Films that contain sodium: calculated ionisation energy, band gap and electron affinity

We report the ionisation energy, band gap and electron affinity of 6 films that contain sodium. Each value was calculated with LDA, as implemented in VASP. The geometries entering these calculations had been relaxed with PBE.

```
crystal           crystal structure                     film  ionisation energy (eV)  band gap (eV)  electron affinity (eV)
NaAgBrCl(11-20)                 R3m                    8.3 Å                   5.983           2.25                     3.7
Na4MgTe2Cl2(100)             I4/mmm                   11.8 Å                   4.522           1.23                     3.3
Na4ZrCO6(100)                    C2                    9.3 Å                   4.676           2.91                     1.8
NaAuO2(100)                    C2/m                    6.0 Å                   6.010           0.98                     5.0
NaYO2(11-20)                   R-3m                    5.1 Å                   4.184           1.88                     2.3
Cs2RbNaI4(11-20)                  –  11 Å, Na at the surface                   5.591           3.13                     2.5
```

Values of the electron affinity lie between 1.8 eV, for Na4ZrCO6(100), and 5.0 eV, for NaAuO2(100). A higher ionisation energy is, in most cases, accompanied by a larger electron affinity. Compared with Na4MgTe2Cl2(100), Na4ZrCO6(100) has a higher ionisation energy (4.676 eV against 4.522 eV) but a smaller electron affinity (1.8 eV against 3.3 eV), contrary to the trend. NaAgBrCl(11-20) and NaAuO2(100) have nearly the same ionisation energy (5.983 eV and 6.010 eV) but clearly different values of the electron affinity (3.7 eV and 5.0 eV).